### Computed mean nearest-neighbour distance and maximum atomic spin moment for films with (101) faces

I calculated the mean nearest-neighbour distance and maximum atomic spin moment of 11 films with (101) faces with PBEsol, running VASP, and set out the values in the table below.

```json
[
  {"crystal": "CrSb2(101)", "crystal structure": "I4/mcm", "film": "4.2 Å", "mean nearest-neighbour distance (Å)": 2.8938, "max. spin moment of an atom (μB)": 3.53},
  {"crystal": "FePt(101)", "crystal structure": "P4/mmm", "film": "6.5 Å", "mean nearest-neighbour distance (Å)": 2.6093, "max. spin moment of an atom (μB)": 2.98},
  {"crystal": "FeSn2(101)", "crystal structure": "I4/mcm", "film": "4.1 Å", "mean nearest-neighbour distance (Å)": 2.5294, "max. spin moment of an atom (μB)": 2.21},
  {"crystal": "FeNi(101)", "crystal structure": "–", "film": "10 Å, Fe at the surface", "mean nearest-neighbour distance (Å)": 2.4454, "max. spin moment of an atom (μB)": 2.73},
  {"crystal": "Mn2Fe3Ni5(101)", "crystal structure": "–", "film": "10 Å, Mn at the surface", "mean nearest-neighbour distance (Å)": 2.4432, "max. spin moment of an atom (μB)": 3.26},
  {"crystal": "FeGe2(101)", "crystal structure": "I4/mcm", "film": "7.5 Å", "mean nearest-neighbour distance (Å)": 2.4165, "max. spin moment of an atom (μB)": 1.45},
  {"crystal": "Gd2BiO2(101)", "crystal structure": "I4/mmm", "film": "11.2 Å", "mean nearest-neighbour distance (Å)": 2.4137, "max. spin moment of an atom (μB)": 6.76},
  {"crystal": "EuCo2As2(101)", "crystal structure": "I4/mmm", "film": "11.1 Å", "mean nearest-neighbour distance (Å)": 2.3948, "max. spin moment of an atom (μB)": 6.52},
  {"crystal": "Nd2TeO2(101)", "crystal structure": "I4/mmm", "film": "3.8 Å", "mean nearest-neighbour distance (Å)": 2.3589, "max. spin moment of an atom (μB)": 2.87},
  {"crystal": "Gd2SeO2(101)", "crystal structure": "I4/mmm", "film": "10.9 Å", "mean nearest-neighbour distance (Å)": 2.3460, "max. spin moment of an atom (μB)": 6.78},
  {"crystal": "Co2B(101)", "crystal structure": "I4/mcm", "film": "4.8 Å", "mean nearest-neighbour distance (Å)": 2.0409, "max. spin moment of an atom (μB)": 1.15}
]
```

The largest mean nearest-neighbour distance in the table belongs to CrSb2(101) and the smallest to Co2B(101). I can see no clear relation between mean nearest-neighbour distance and maximum atomic spin moment in this table. The mean nearest-neighbour distance hardly distinguishes FeNi(101) from Gd2BiO2(101), being 2.4454 Å and 2.4137 Å respectively. Their maximum atomic spin moment does: 2.73 μB for FeNi(101), 6.76 μB for Gd2BiO2(101).